### Electron affinity, minimum direct gap and ionisation energy of films with (010) faces

The electron affinity, minimum direct gap and ionisation energy given here for 10 films with (010) faces are calculated values, obtained with HSE06 in VASP. Before the present calculations, all structures had been relaxed using r2SCAN.

| crystal | crystal structure | film | electron affinity (eV) | minimum direct gap (eV) | ionisation energy (eV) |
|---|---|---|---|---|---|
| Sc5GaN6(010) | C2/m | 4.7 Å | 2.962 | 0.5 | 3.4 |
| TaNbP2(010) | Pc | 9.4 Å | 3.862 | 0.4 | 4.1 |
| YScInN3(010) | Imm2 | 7.1 Å | 2.070 | 2.5 | 4.4 |
| GaIn3Sb2As2(010) | Cm | 11.0 Å | 3.978 | 1.1 | 5.1 |
| In3SbAsP(010) | Imm2 | 4.4 Å | 3.457 | 1.7 | 5.2 |
| Na3In2CoO6(010) | C2/m | 4.7 Å | 2.852 | 2.6 | 5.4 |
| HfGeN2O(010) | Cc | 12.3 Å | 2.585 | 3.0 | 5.6 |
| Al3Sb2As(010) | Imm2 | 6.4 Å | 4.796 | 0.9 | 5.6 |
| MgZn2CdS4(010) | Cm | 9.8 Å | 3.292 | 3.6 | 6.8 |
| TiO2(010) | Pbcn | 11.2 Å | 3.961 | 4.1 | 8.1 |

The largest minimum direct gap in the table is found for TiO2(010) (4.1 eV), the smallest for TaNbP2(010) (0.4 eV). A general tendency is observed for the ionisation energy and the minimum direct gap to rise together. The tendency is not followed by Al3Sb2As(010) and YScInN3(010). Although the ionisation energy of Al3Sb2As(010) is higher (5.6 eV against 4.4 eV), its minimum direct gap is smaller than that of YScInN3(010) (0.9 eV against 2.5 eV). Crystals that contain oxygen, 3 in number, average 3.2 eV in minimum direct gap, while the remaining crystals average 1.5 eV.